### Formation energy and density of states near the Fermi level calculated for crystals of space group Immm that contain silver

Calculated values of the formation energy and density of states near the Fermi level for 16 crystals of space group Immm that contain silver are summarized below. The calculations used PBEsol as implemented in VASP 6.6.1.

| crystal | formation energy (eV/atom) | DOS within 0.2 eV of the Fermi level (states/eV per atom) |
|---|---|---|
| Ag3H2S | 0.18 | 0.13 |
| Ag2PtH2 | 0.08 | 0.16 |
| Ag8S | 0.18 | 0.19 |
| Ag2Au3 | -0.04 | 0.25 |
| Cu2Ag | 0.09 | 0.27 |
| Ag4Pt | 0.01 | 0.33 |
| CuAg3Sn2 | 0.03 | 0.34 |
| CuAg2PdSn2 | -0.12 | 0.36 |
| CuAg2PtSn2 | -0.11 | 0.36 |
| In3Ag | 0.04 | 0.38 |
| NiCuAg2Sn2 | -0.01 | 0.45 |
| ScAgPt2O4 | -1.09 | 0.63 |
| CoCuAg2Sn2 | 0.09 | 0.64 |
| AgW3 | 0.54 | 0.65 |
| AgPt2AsO4 | -0.24 | 0.75 |
| Ag2Mo | 0.60 | 1.00 |

Within this table, the formation energy and the density of states near the Fermi level show no clear relation. The values of the density of states near the Fermi level span a range between Ag3H2S, at 0.13 states/eV per atom, and Ag2Mo, at 1.00 states/eV per atom.